Point defects in crystals that contain copper: distance to the site's neighbours, change in volume per atom, substitution energy and density of states near the Fermi level

The table lists distance to the site's neighbours, change in volume per atom, substitution energy and density of states near the Fermi level for 11 point defects in crystals that contain copper. All values were calculated at the PBEsol level with VASP.

| crystal | crystal structure | defect | mean distance to neighbours (Å) | change in volume (%) | substitution energy (eV) | DOS within 0.4 eV of the Fermi level (states/eV per atom) |
|---|---|---|---|---|---|---|
| CuAg | R-3m | Cd-doped, cell of 32 atoms | 2.81 | 1.7 | -0.367 | 0.30 |
| CaCuO2 | P4/mmm | Sr-doped, cell of 32 atoms | 2.56 | 1.6 | 0.362 | 0.18 |
| Al5CuW2 | P4/mmm | In-doped, cell of 32 atoms | 2.80 | 1.4 | 1.286 | 0.17 |
| Al4Ni3Cu | P4/mmm | Pd-doped, cell of 32 atoms | 2.58 | 1.3 | -0.365 | 0.32 |
| Zr2Cu | I4/mmm | Au-doped, cell of 27 atoms | 2.98 | 1.2 | -0.809 | 0.71 |
| Cu3PTe4 | I-42m | Zn-doped, cell of 32 atoms | 2.64 | 0.9 | -0.214 | 0.31 |
| Al6Cu2Ru | P-3m1 | Mn-doped, cell of 36 atoms | 2.49 | 0.3 | 1.036 | 0.43 |
| CuAuSn2 | R3 | Ag-doped, cell of 24 atoms | 2.77 | -0.1 | 0.455 | 0.34 |
| Al9CuAg2 | P4/mmm | Zn-doped, cell of 48 atoms | 2.82 | -0.3 | -0.037 | 0.36 |
| CaCu5 | P6/mmm | Na-doped, cell of 36 atoms | 3.09 | -0.6 | 1.335 | 0.37 |
| NiCuAgSn | F-43m | Al-doped, cell of 32 atoms | 2.57 | -1.4 | -0.432 | 0.40 |

The density of states near the Fermi level ranges from 0.17 states/eV per atom for In-doped Al5CuW2 to 0.71 states/eV per atom for Au-doped Zr2Cu. A higher density of states near the Fermi level mostly goes with a smaller change in volume per atom here. Au-doped Zr2Cu and Zn-doped Al9CuAg2 go against this tendency. Au-doped Zr2Cu has the higher density of states near the Fermi level (0.71 states/eV per atom against 0.36 states/eV per atom), but its change in volume per atom is larger (1.2 % against -0.3 %). The comparison of Cd-doped CuAg with In-doped Al5CuW2 gives one more exception. Here Cd-doped CuAg has the higher density of states near the Fermi level of the two, at 0.30 states/eV per atom compared with 0.17 states/eV per atom. But Cd-doped CuAg has a larger change in volume per atom, at 1.7 % compared with 1.4 % for In-doped Al5CuW2. All defects here carry no charge. The energies assume atoms are exchanged with the pure elements.